Effective electron mass and elastic constant C12 of crystals of three elements

For 13 crystals of three elements, the effective electron mass and elastic constant C12 were calculated with PBEsol using the unnamed code. The values are given below.

\begin{tabular}{lrrr}
\hline
crystal & structure & electron mass (mₑ) & C12 (GPa) \\
\hline
Ti2Sb2O7 & Fd-3m & 0.682 & 122 \\
AlHO2 & Pa-3 & 0.367 & 108 \\
SrTiO3 & cubic perovskite & 0.540 & 104 \\
MgGeS3 & R-3 & 0.473 & 64 \\
YAgS2 & P-42\_1m & 0.461 & 58 \\
MgSiP2 & I-42d & 0.346 & 54 \\
Li7BiO6 & R3 & 0.725 & 50 \\
MgSiAs2 & I-42d & 0.345 & 45 \\
LiCuS & P4\_2/mmc & 0.097 & 43 \\
Mg2TeSe & P-6m2 & 0.322 & 42 \\
Zn3PbTe4 & P6\_3mc & 0.154 & 32 \\
LiInTe2 & I-42d & 0.193 & 20 \\
BaHgSe2 & R-3m & 0.334 & 19 \\
\hline
\end{tabular}

The smallest effective electron mass is obtained for LiCuS (0.097 mₑ) and the largest effective electron mass for Li7BiO6 (0.725 mₑ). A larger effective electron mass mostly goes together with a higher elastic constant C12 in this table. An exception is found for Li7BiO6 and AlHO2: Li7BiO6 has the larger effective electron mass of the two (0.725 mₑ against 0.367 mₑ), yet its elastic constant C12 is lower (50 GPa against 108 GPa).